### Films that contain ruthenium: calculated density of states near the Fermi level and work function

This table reports calculated density of states near the Fermi level and work function for 7 films that contain ruthenium. The calculations used PBEsol in VASP 6.6.1. The calculations used structures previously relaxed with LDA.

| crystal | crystal structure | film | DOS within 0.2 eV of the Fermi level (states/eV per atom) | work function (eV) |
|---|---|---|---|---|
| AlRu(110) | – | 8 Å, Al at the surface | 0.9 | 4.76 |
| ScRuGe(10-10) | P-62m | 11.9 Å | 0.6 | 3.99 |
| ZrAlRu2(110) | – | 8 Å, Zr at the surface | 0.7 | 4.42 |
| AlGaRu2(110) | – | 8 Å, Ga at the surface | 0.9 | 4.73 |
| TiAlRu2(110) | – | 8 Å, Ti at the surface | 0.8 | 4.87 |
| Al2Ru(110) | antifluorite | 6.1 Å | 0.4 | 4.50 |
| RhRu2(001) | C2/c | 6.4 Å | 1.4 | 5.20 |

Across the table, work function and density of states near the Fermi level tend to increase together: crystals with a larger work function mostly have a higher density of states near the Fermi level. The tendency does not hold for TiAlRu2(110) relative to AlGaRu2(110): with 4.87 eV against 4.73 eV, TiAlRu2(110) has the larger work function, but its density of states near the Fermi level of 0.8 states/eV per atom is lower than that of AlGaRu2(110), 0.9 states/eV per atom.